Computed volume per atom, formation energy and Fermi velocity of crystals of three elements

The volume per atom, formation energy and Fermi velocity of 8 crystals of three elements, calculated at the PBEsol level with GPAW 26.7.0, are listed in the table. Unlike the other quantities, the mean atomic mass is fixed by the chemical formula and requires no calculation.

```
crystal     structure  volume per atom (Å³)  formation energy (eV/atom)  mean atomic mass (u)  mean Fermi velocity (×10⁵ m/s)
Au2BrCl          Amm2                21.045                       0.057                127.32                           3.666
Ge2SnAs          Pmm2                20.827                       0.134                 84.72                           9.606
Ni2PdSn       Heusler                13.561                      −0.262                 85.63                           5.663
AlGaCo   half-Heusler                14.741                      −0.230                 51.88                           5.615
TiVSi2           Immm                13.489                      −0.489                 38.74                           4.105
GaTlAs2        P4/mmm                21.992                       0.088                105.99                           8.761
Ta2GeTe          Imm2                18.953                      −0.160                140.53                           3.738
ZrTaN2         P4/mmm                11.046                      −1.502                 75.05                           9.371
```

In most cases, the formation energy is higher where the volume per atom is larger. An exception is provided by Au2BrCl and Ge2SnAs: Au2BrCl has the larger volume per atom (21.045 Å³ against 20.827 Å³), yet its formation energy is lower (0.057 eV/atom against 0.134 eV/atom). The highest formation energy is found for Ge2SnAs (0.134 eV/atom), the lowest for ZrTaN2 (−1.502 eV/atom).